## Calculated maximum shift of a host atom and outward shift of the neighbours of point defects in crystals that contain arsenic

The following table gives maximum shift of a host atom and outward shift of the neighbours for 17 point defects in crystals that contain arsenic. The values were obtained with PBEsol, as implemented in VASP 6.6.1.

```
crystal      crystal structure                                                                                               defect  max. shift of a host atom (Å)  mean outward shift of neighbours (Å)
In4Sb3As                 P-43m                                                                  Sb-on-As antisite, cell of 32 atoms                           0.14                                 0.143
Al3Ga2AsP4                  Cm                                                     P-on-Al antisite (site 2 of 3), cell of 30 atoms                           0.10                                 0.036
Al4SbAs3                  Pmm2                                                                  As-on-Sb antisite, cell of 32 atoms                           0.14                                -0.144
Al4BSbAs4                 Imm2                                                           Al vacancy (site 2 of 4), cell of 29 atoms                           0.50                                -0.376
B3AsP2                    P3m1                                                                         As vacancy, cell of 23 atoms                           0.13                                 0.133
Al3As2P                   P3m1  P-on-Al antisite (next to 3 As and 1 P), +1.2% biaxial strain in the (0001) plane, cell of 24 atoms                           0.09                                 0.006
AlGaInAs3                   Cm                                                    Al-on-Ga antisite (site 2 of 2), cell of 24 atoms                           0.01                                -0.001
In2SbAs                   P3m1                                                                  As-on-Sb antisite, cell of 36 atoms                           0.15                                -0.131
AlGaAsN                   P3m1                                                                          N vacancy, cell of 35 atoms                           0.91                                -0.158
Al6GaAs6P                   Cm                                                           Al vacancy (site 6 of 6), cell of 27 atoms                           0.28                                -0.191
Al2Ga3As3P2                R3m                                                          As vacancy (next to 4 Ga), cell of 29 atoms                           0.54                                -0.311
Al2AsPO8                   I-4                                                                         Al vacancy, cell of 23 atoms                           0.83                                -0.040
AlIn4AsP4                  R3m                                                     Al-on-P antisite (site 1 of 4), cell of 30 atoms                           0.15                                 0.105
Al3SbAs2                  P3m1                                                           Al vacancy (site 3 of 6), cell of 35 atoms                           0.31                                -0.114
Mg3As2                P4_2/nmc                                                           As vacancy (site 2 of 3), cell of 39 atoms                           0.37                                -0.105
Ga3In2As5                  R3m                                                    In-on-As antisite (site 1 of 5), cell of 30 atoms                           0.27                                 0.109
Al6Sb3As2P                P31m                                                                         As vacancy, cell of 35 atoms                           1.27                                -0.420
```

Crystals with a larger maximum shift of a host atom mostly have a smaller outward shift of the neighbours. The Al vacancy in Al2AsPO8 and the Al vacancy in Al6GaAs6P run against this tendency. The maximum shift of a host atom is 0.83 Å for the Al vacancy in Al2AsPO8 and 0.28 Å for the Al vacancy in Al6GaAs6P, but the outward shift of the neighbours of the Al vacancy in Al2AsPO8, -0.040 Å, is larger than that of the Al vacancy in Al6GaAs6P, -0.191 Å. The mean maximum shift of a host atom is 0.14 Å for the 5 crystals that contain indium and 0.46 Å for all others.